**Estimated Vickers hardness, effective hole mass and Debye temperature for crystals that contain phosphorus**

This table holds calculated estimated Vickers hardness, effective hole mass and Debye temperature for 9 crystals that contain phosphorus. The method is PBE, and the program is the unnamed code.

```
crystal               estimated Vickers hardness (GPa)  hole mass (mₑ)  elastic Debye temperature (K)
Ga5InAs3P3 (P31m)                                    6           0.110                          342.8
Al3As2P (Imm2)                                       6           0.269                          424.1
Al2In4As5P (P1)                                      5           0.075                          281.6
Al6Sb3AsP2 (Cm)                                      5           0.212                          349.9
Ga6P5N (P31m)                                        8           0.244                          443.4
B2PN (P3m1)                                         28           0.326                         1215.6
AlInSbP (Cm)                                         4           0.123                          284.8
GaP (wurtzite)                                       8           0.242                          425.5
Al3In3Sb2As3P (P31m)                                 4           0.104                          272.8
```

- The effective hole mass is largest for B2PN, at 0.326 mₑ, and smallest for Al2In4As5P, at 0.075 mₑ.
- A higher Debye temperature tends to go with a larger effective hole mass.
- Compare Ga5InAs3P3 with AlInSbP. With 342.8 K, Ga5InAs3P3 has the higher Debye temperature (against 284.8 K), yet its effective hole mass of 0.110 mₑ is smaller than the 0.123 mₑ of AlInSbP.
- The 4 entries that contain indium average 0.103 mₑ in effective hole mass, against 0.259 mₑ for all other entries.